# Table of maximum atomic spin moment and band gap on the k-point mesh for crystals that contain magnesium

12 crystals that contain magnesium listed. Their maximum atomic spin moment and band gap on the k-point mesh were calculated with r2SCAN, run in VASP. Structures were relaxed beforehand with a different method, PBE+U. A gap below 0.1 eV counts as zero. Not computed: mean atomic mass. It is fixed by the formula.

| crystal | mean atomic mass (u) | max. spin moment of an atom (μB) | gap on the k-point mesh (eV) |
|---|---|---|---|
| MgMnSiO4 (Pnma) | 24.5 | 4.57 | 2.91 |
| K4MgNi3F12 (Im-3m) | 29.2 | 1.76 | 2.80 |
| MgMnC2O6 (R-3) | 19.9 | 4.60 | 3.68 |
| MgNi4O5 (P4/mmm) | 33.9 | 1.68 | 0.91 |
| SrMgFeF6 (P-31c) | 31.3 | 3.70 | 1.06 |
| MgMnO2 (I4_1/amd) | 27.8 | 4.50 | 2.05 |
| MgMnGeO5 (C2/c) | 29.0 | 2.90 | 1.31 |
| MgVCuF6 (P-31c) | 28.1 | 2.00 | 0.00 |
| Mg3CrO4F (I4/mcm) | 23.1 | 2.68 | 1.29 |
| MgFeF5 (C2/c) | 25.0 | 4.30 | 2.45 |
| Mg3V8CoO16 (C2) | 28.4 | 2.61 | 0.31 |
| Mg4Fe2O7 (Cmce) | 24.7 | 3.95 | 1.51 |

Most crystals here follow one pattern. The higher the mean atomic mass, the smaller the maximum atomic spin moment. A few break it. SrMgFeF6 is an exception with respect to MgVCuF6. Its mean atomic mass is higher (31.3 u against 28.1 u), but its maximum atomic spin moment is larger (3.70 μB against 2.00 μB). A further exception is MgMnO2 versus Mg3CrO4F. MgMnO2 has mean atomic mass 27.8 u and maximum atomic spin moment 4.50 μB. Mg3CrO4F has mean atomic mass 23.1 u and maximum atomic spin moment 2.68 μB. The higher mean atomic mass goes with the larger maximum atomic spin moment here too. Mean atomic mass is almost equal for MgMnO2 and MgVCuF6, at 27.8 u and 28.1 u. But maximum atomic spin moment is 4.50 μB for MgMnO2 and 2.00 μB for MgVCuF6. For maximum atomic spin moment, MgMnC2O6 is at the top with 4.60 μB and MgNi4O5 at the bottom with 1.68 μB.